# Computed maximum gap near the Fermi level and outward shift of the neighbours of point defects in crystals that contain oxygen

The following table covers 6 point defects in crystals that contain oxygen. It shows their calculated maximum gap near the Fermi level and outward shift of the neighbours, obtained with PBE+D3 in SIESTA.

```
crystal   crystal structure                                              defect  max. gap near the Fermi level (eV)  mean outward shift of neighbours (Å)
Na3Cu5O4                 Cm  Cu-on-Na antisite (10-fold site), cell of 24 atoms                                 0.6                                 −0.31
ZnO                wurtzite                         O vacancy, cell of 35 atoms                                 2.0                                 −0.26
MgZn3O4                P3m1           O vacancy (site 2 of 4), cell of 31 atoms                                 1.2                                 −0.11
GeSn3O8                Immm          Sn vacancy (site 2 of 2), cell of 23 atoms                                 0.3                                  0.02
GeSnO4                I-4m2                        Ge vacancy, cell of 29 atoms                                 0.8                                  0.11
MgZn2O3              P6_3mc          Zn vacancy (site 1 of 2), cell of 35 atoms                                 1.4                                  0.21
```

Of all the crystals here, the Zn vacancy in MgZn2O3 has the largest outward shift of the neighbours, with 0.21 Å. The smallest outward shift of the neighbours is found for the Cu-on-Na antisite in Na3Cu5O4, with −0.31 Å. Knowing the maximum gap near the Fermi level of a crystal here tells us little about its outward shift of the neighbours. The two are not clearly related.